The table holds calculated transverse speed of sound and longitudinal speed of sound for 17 crystals that contain scandium. All runs used PET-OMat-S in UPET.

| crystal | structure | transverse speed of sound (km/s) | longitudinal speed of sound (km/s) |
|---|---|---|---|
| ScHfCo2 | Pm-3m | 2.569 | 4.7 |
| Sc6TlSnB2 | Fm-3m | 3.516 | 5.8 |
| ScInN2 | R3m | 3.060 | 6.1 |
| ScAlIn2N4 | Pm | 3.443 | 6.5 |
| YScIn2N4 | Fmmm | 3.703 | 6.5 |
| Sc5In2N7 | I-4m2 | 3.237 | 6.6 |
| Y2ScInN4 | C2/m | 4.031 | 7.0 |
| ScInN2 | P2/m | 3.987 | 7.0 |
| YScV2O8 | I-4 | 3.437 | 7.0 |
| YSc2InN4 | Cm | 4.231 | 7.3 |
| YSc2InN4 | Cmmm | 4.351 | 7.4 |
| YSc2InN4 | Pmmm | 4.345 | 7.4 |
| ScH2 | fluorite | 4.095 | 7.4 |
| Sc2Al3InN6 | C2/m | 4.707 | 7.7 |
| Sc3Ga2N5 | Immm | 4.201 | 7.8 |
| YScN2 | Fd-3m | 4.975 | 8.1 |
| Sc2Al3GaN6 | C2/m | 5.712 | 9.6 |

I see a tendency for a higher transverse speed of sound to go with a higher longitudinal speed of sound. It is not without exceptions. I note an exception in Sc6TlSnB2 and Sc5In2N7. The transverse speed of sound is 3.516 km/s for Sc6TlSnB2 and 3.237 km/s for Sc5In2N7, and the longitudinal speed of sound is 5.8 km/s and 6.6 km/s, so the longitudinal speed of sound of Sc6TlSnB2 is lower. For the 13 entries that contain nitrogen, the mean longitudinal speed of sound comes to 7.3 km/s. For the others it is 6.2 km/s. The longitudinal speed of sound is highest for Sc2Al3GaN6 and lowest for ScHfCo2, at 9.6 km/s and 4.7 km/s respectively.